## Crystals that contain thallium: Fermi velocity, mean nearest-neighbour distance and band gap

Computed with PBE (CP2K): Fermi velocity, mean nearest-neighbour distance and band gap for 10 crystals that contain thallium.

| crystal | mean Fermi velocity (×10⁵ m/s) | mean nearest-neighbour distance (Å) | band gap (eV) |
|---|---|---|---|
| Cr2Tl (I4/mmm) | 2.87 | 2.5766 | 0.000 |
| AlTlSeS (P4/mmm) | 7.63 | 2.8183 | 0.000 |
| GaTlSeS (P4/mmm) | 8.38 | 2.8222 | 0.000 |
| ScTlGe (half-Heusler) | 4.14 | 2.9506 | 0.000 |
| LiMg2Tl (Heusler) | 7.97 | 3.0502 | 0.000 |
| MgSc2Tl (Heusler) | 2.08 | 3.1023 | 0.000 |
| YTl (CsCl type) | 3.92 | 3.2933 | 0.000 |
| LuTl3 (Cu3Au type) | 6.75 | 3.3817 | 0.000 |
| GaTlBi2 (P4/mmm) | 7.14 | 3.4388 | 0.000 |
| LaTl3 (Cu3Au type) | 6.48 | 3.4850 | 0.000 |

In this set, the mean nearest-neighbour distance shows no clear trend with the Fermi velocity. The mean nearest-neighbour distance ranges from 2.5766 Å for Cr2Tl to 3.4850 Å for LaTl3.